# Mean nearest-neighbour distance and density for crystals that contain gallium

The table lists 11 crystals that contain gallium with their mean nearest-neighbour distance and density, calculated with PBE in VASP. Values of mean atomic mass follow directly from the chemical formula.

| crystal | structure | mean nearest-neighbour distance (Å) | mean atomic mass (u) | density (g/cm³) |
|---|---|---|---|---|
| AlGa2P2N | Cm | 2.10 | 40.40 | 3.9 |
| Al3GaSb3P | Amm2 | 2.54 | 68.37 | 4.1 |
| LiGaTeS | P3m1 | 2.66 | 59.08 | 4.7 |
| Ga2SbP | R3m | 2.47 | 73.05 | 4.8 |
| Ga3InSb4 | Pm | 2.71 | 101.38 | 5.3 |
| GaInAg2Te4 | Aem2 | 2.73 | 113.84 | 5.6 |
| GaInB2N4 | Pm | 1.68 | 32.77 | 5.8 |
| GaIn | I-4m2 | 2.93 | 92.27 | 6.3 |
| GaSb | rock salt | 2.90 | 95.74 | 6.5 |
| La6GaAs | P4/mmm | 3.45 | 122.26 | 6.9 |
| La2GaAgSb4 | P-4m2 | 3.11 | 117.81 | 7.2 |

- A tendency is seen for the mean atomic mass to be higher in crystals whose mean nearest-neighbour distance is larger.
- Against the tendency, the mean atomic mass of LiGaTeS is lower than that of Ga2SbP (59.08 u against 73.05 u), although LiGaTeS has the larger mean nearest-neighbour distance (2.66 Å against 2.47 Å).
- A clear difference in the mean atomic mass (59.08 u against 101.38 u) is found between LiGaTeS and Ga3InSb4, despite almost equal mean nearest-neighbour distances (2.66 Å against 2.71 Å).
- Of all entries, the mean nearest-neighbour distance is largest for La6GaAs, at 3.45 Å, and smallest for GaInB2N4, at 1.68 Å.